## Table of maximum gap near the Fermi level and defect formation energy for iodine vacancies in crystals that contain iodine

The table below lists the maximum gap near the Fermi level and defect formation energy of 13 iodine vacancies in crystals that contain iodine, all calculated with PBEsol in VASP.

| crystal | crystal structure | defect | max. gap near the Fermi level (eV) | defect formation energy (eV) |
|---|---|---|---|---|
| SrLi4Se2I2 | P4/mmm | I vacancy (8-fold site), cell of 35 atoms | 1.604 | 3.719 |
| MgScSe2I | I-4m2 | I vacancy, cell of 24 atoms | 1.683 | 3.025 |
| Cs4ZrHfI12 | R-3m | I vacancy (next to 1 Hf), cell of 35 atoms | 1.688 | 2.511 |
| CsTlICl | P4mm | I vacancy, cell of 31 atoms | 1.822 | 2.951 |
| KICl2 | P2_1/c | I vacancy (2-fold site), cell of 31 atoms | 1.940 | 1.643 |
| MgCdI4 | – | I vacancy (next to 1 Cd and 2 Mg), sheet, cell of 35 atoms | 2.220 | 2.819 |
| MgI2 | – | I vacancy, sheet, cell of 35 atoms | 2.267 | 3.434 |
| NaI | rock salt | I vacancy, cell of 31 atoms | 2.733 | 0.795 |
| K3I2Cl | C2/m | I vacancy, +2.4% biaxial strain in the (11-20) plane, cell of 23 atoms | 2.867 | 3.664 |
| BaIF | P4/nmm | I vacancy, cell of 23 atoms | 3.095 | 3.658 |
| RbKIBr | P4/mmm | I vacancy, cell of 31 atoms | 3.255 | 3.616 |
| CsI | rock salt | I vacancy, cell of 31 atoms | 3.322 | 0.261 |
| BaIBr | – | I vacancy, sheet, cell of 35 atoms | 3.401 | 3.624 |

Here the maximum gap near the Fermi level and the defect formation energy appear to be largely unrelated. Across the table, the maximum gap near the Fermi level ranges from 1.604 eV for the I vacancy in SrLi4Se2I2 to 3.401 eV for the I vacancy in BaIBr.

Only neutral defects are considered here, and the atoms involved are exchanged with the pure elements.